## Calculated maximum atomic spin moment and volume per atom of crystals that contain oxygen

We report here the maximum atomic spin moment and volume per atom of 15 crystals that contain oxygen, each calculated with rev-vdW-DF2 in VASP.

```json
[
  {"crystal": "CuSn3O4 (Fmm2)", "max. spin moment of an atom (μB)": 0.43, "volume per atom (Å³)": 17.45},
  {"crystal": "ZnCuSn6O8 (I4mm)", "max. spin moment of an atom (μB)": 0.17, "volume per atom (Å³)": 17.26},
  {"crystal": "Ni3GeO4 (Cm)", "max. spin moment of an atom (μB)": 1.42, "volume per atom (Å³)": 9.84},
  {"crystal": "CuAs2O4 (P4_2/mbc)", "max. spin moment of an atom (μB)": 0.61, "volume per atom (Å³)": 14.96},
  {"crystal": "VPbO3 (P4mm)", "max. spin moment of an atom (μB)": 0.89, "volume per atom (Å³)": 13.50},
  {"crystal": "AlCoBi2O6 (Pmm2)", "max. spin moment of an atom (μB)": 2.82, "volume per atom (Å³)": 12.74},
  {"crystal": "VIr3O6 (R3)", "max. spin moment of an atom (μB)": 1.78, "volume per atom (Å³)": 10.89},
  {"crystal": "NbFeSn2O6 (Pmm2)", "max. spin moment of an atom (μB)": 3.88, "volume per atom (Å³)": 13.79},
  {"crystal": "CrSbO3 (P4mm)", "max. spin moment of an atom (μB)": 2.56, "volume per atom (Å³)": 11.67},
  {"crystal": "MnSeO4 (Cmcm)", "max. spin moment of an atom (μB)": 4.42, "volume per atom (Å³)": 13.09},
  {"crystal": "FeClO (P2/c)", "max. spin moment of an atom (μB)": 3.55, "volume per atom (Å³)": 15.93},
  {"crystal": "MnO2 (Pnnm)", "max. spin moment of an atom (μB)": 2.43, "volume per atom (Å³)": 9.21},
  {"crystal": "CuGeSn2O4 (Cm)", "max. spin moment of an atom (μB)": 0.19, "volume per atom (Å³)": 14.98},
  {"crystal": "NiSnCl2O2 (Pmm2)", "max. spin moment of an atom (μB)": 1.50, "volume per atom (Å³)": 17.24},
  {"crystal": "Cr4Te3Cl4O (Pmm2)", "max. spin moment of an atom (μB)": 3.34, "volume per atom (Å³)": 22.46}
]
```

Within this set, the maximum atomic spin moment shows no evident dependence on the volume per atom. For the 4 entries that contain copper, the mean maximum atomic spin moment is 0.35 μB, against 2.60 μB for the others.